**Calculated maximum atomic spin moment and volume per atom of crystals that contain gallium**

The table lists the maximum atomic spin moment and volume per atom of 16 crystals that contain gallium, calculated with PBE+U in VASP.

```
crystal       structure  max. spin moment of an atom (μB)  volume per atom (Å³)
Ga2Ni2Bi2O9        Pbam                              1.32                  13.3
GaNiBO4            Pnma                              1.80                   9.3
Ga4Ni3B3O15          P1                              1.82                  11.7
GaTlCo4O7      P6_3/mmc                              2.69                  12.6
Cr3GaCu2O8         R-3m                              2.93                  10.8
CrGaPb2O5          Ima2                              2.94                  14.2
Lu2Mn2Ga2O9        Pbam                              3.83                  13.0
Mn2AlGaO5      P6_3/mmc                              4.56                  11.8
EuGa3Ni10          Fmm2                              6.69                  13.3
EuAl4Ga2Pt6        Immm                              6.70                  16.9
EuGaRh2        P6_3/mmc                              6.72                  18.5
LiEu2Ga7          P-4m2                              6.73                  21.2
Eu2Ga2Fe15B3       R-3m                              6.73                  12.9
Eu2Ga3Ni       P6_3/mmc                              6.74                  20.7
Gd3Ga2Cu6         Im-3m                              6.96                  17.8
Sr4GdGa9           R-3m                              7.08                  23.9
```

Where the volume per atom is larger, the maximum atomic spin moment is mostly larger too. The tendency fails for Ga2Ni2Bi2O9 and Mn2AlGaO5. Although Ga2Ni2Bi2O9 has the larger volume per atom (13.3 Å³ against 11.8 Å³), its maximum atomic spin moment is smaller (1.32 μB against 4.56 μB). Of all entries, Sr4GdGa9 has the largest volume per atom, at 23.9 Å³, and GaNiBO4 the smallest, at 9.3 Å³.